A table of band gap and basal-plane phonon-limited hole mobility at 300 K for crystals of space group R-3m

For this exercise we took 8 crystals of space group R-3m and calculated their band gap and basal-plane phonon-limited hole mobility at 300 K with r2SCAN+D3(BJ), using VASP. The results are in the table. Mobilities combine HSE06 bands (VASP) with GGA electron–phonon couplings (Quantum ESPRESSO).

```
crystal,band gap (eV),basal-plane phonon-limited hole mobility at 300 K (cm²/(V s))
GaS,2.0,20
MgTe,2.5,38
ZnTe,1.2,86
AlTe,1.3,91
BS,2.2,91
BSe,2.1,182
BTe,1.6,573
BeTe,2.2,762
```

We also compared the basal-plane phonon-limited hole mobility at 300 K with the band gap, but in this table the two showed no clear relation. In the series BS 91 cm²/(V s), BSe 182 cm²/(V s), BTe 573 cm²/(V s), only one element changed, each time to the next one down the same group. Each step raised the basal-plane phonon-limited hole mobility at 300 K. The highest basal-plane phonon-limited hole mobility at 300 K in the table belonged to BeTe, with 762 cm²/(V s), and the lowest to GaS, with 20 cm²/(V s).